Calculated density of states near the Fermi level, degree of spin polarisation near the Fermi level, net spin moment per atom and Fermi velocity of crystals that contain iron

For 7 crystals that contain iron, Quantum ESPRESSO calculations at the AM05 level give the density of states near the Fermi level, degree of spin polarisation near the Fermi level, net spin moment per atom and Fermi velocity shown below. All crystal structures had first been relaxed with PBEsol.

| crystal | structure | DOS within 0.2 eV of the Fermi level (states/eV per atom) | degree of spin polarisation (%) | net moment per atom (μB) | mean Fermi velocity (×10⁵ m/s) |
|---|---|---|---|---|---|
| FePd2Pt | Pmmm | 0.97 | 31.10 | 1.0 | 3.19 |
| FeCoB2 | Amm2 | 0.70 | 32.18 | 0.2 | 1.98 |
| FePt3 | Cu3Au type | 1.18 | 37.85 | 1.1 | 2.95 |
| FeCo2Pt | Pmmm | 1.08 | 42.86 | 1.5 | 2.81 |
| FeCo2Ni | P2/m | 0.86 | 62.44 | 1.6 | 3.06 |
| FeCo | Cmmm | 0.88 | 63.51 | 2.2 | 3.55 |
| FeNiPd2 | P2/m | 0.98 | 69.46 | 1.1 | 3.03 |

Of all entries, FeNiPd2 has the highest degree of spin polarisation near the Fermi level (69.46 %) and FePd2Pt the lowest (31.10 %). Crystals with a higher degree of spin polarisation near the Fermi level mostly have a larger net spin moment per atom as well. Compare FeNiPd2 with FeCo2Ni. With 69.46 %, FeNiPd2 has the higher degree of spin polarisation near the Fermi level (against 62.44 %), yet its net spin moment per atom of 1.1 μB is smaller than the 1.6 μB of FeCo2Ni.